Young's modulus, minimum optical phonon frequency and volume per atom of crystals of four elements

Each row holds one of 17 crystals of four elements, with its Young's modulus, minimum optical phonon frequency and volume per atom as calculated by SevenNet-l3i5 in SevenNet.

| crystal | structure | Young's modulus (GPa) | min. optical phonon at Γ (cm⁻¹) | volume per atom (Å³) |
|---|---|---|---|---|
| TiTaNbC3 | Imm2 | 447 | 112.88 | 11.0 |
| AlCo2Ag2Sb | P3m1 | 53 | 75.98 | 16.8 |
| ScGa2InO6 | P-3m1 | 195 | 93.40 | 11.6 |
| ScAlInN3 | C2/m | 217 | -183.42 | 11.2 |
| LaTaS2O2 | R-3m | 106 | -119.01 | 17.9 |
| Zr2HfAl3Ni3 | Amm2 | 65 | 90.80 | 15.9 |
| TaNbAg2O6 | R-3 | 161 | -126.54 | 12.6 |
| Zr3Hf3Ti2O16 | C2 | 137 | 53.80 | 11.3 |
| Ti2Ni3PtSi2 | Pm | 128 | 86.14 | 13.0 |
| TiMo3CN3 | P3m1 | 289 | 64.32 | 10.2 |
| Y4AlGaN6 | Cm | 102 | 85.22 | 15.6 |
| HfTi2Pb3O9 | P4mm | 67 | 20.50 | 14.2 |
| LiRePb2O6 | Fm-3m | 65 | -137.54 | 12.9 |
| ZrTi2VN4 | C2/m | 333 | 148.31 | 10.1 |
| Zr2HfGeSe8 | P-42m | 37 | 64.59 | 24.0 |
| Ca4TaPS8 | C2/m | 63 | -332.84 | 22.5 |
| NbMoCN | P4/mmm | 213 | -131.38 | 10.8 |

ZrTi2VN4 shows the smallest volume per atom (10.1 Å³), while Zr2HfGeSe8 shows the largest (24.0 Å³). As a rule, though not without exceptions, the Young's modulus is lower where the volume per atom is larger.

LaTaS2O2 and LiRePb2O6 run against this tendency: LaTaS2O2 has the larger volume per atom (17.9 Å³ against 12.9 Å³), yet its Young's modulus is higher (106 GPa against 65 GPa). TiTaNbC3 and TiMo3CN3 give another counterexample. Compared with TiMo3CN3, TiTaNbC3 shows a larger volume per atom (11.0 Å³ versus 10.2 Å³) together with a higher Young's modulus (447 GPa versus 289 GPa). The 3 crystals that contain carbon have a mean volume per atom of 10.7 Å³. The others average 15.0 Å³. In the table of phonon frequencies, the minus sign denotes an imaginary frequency. A structure with an imaginary frequency is not stable as it stands.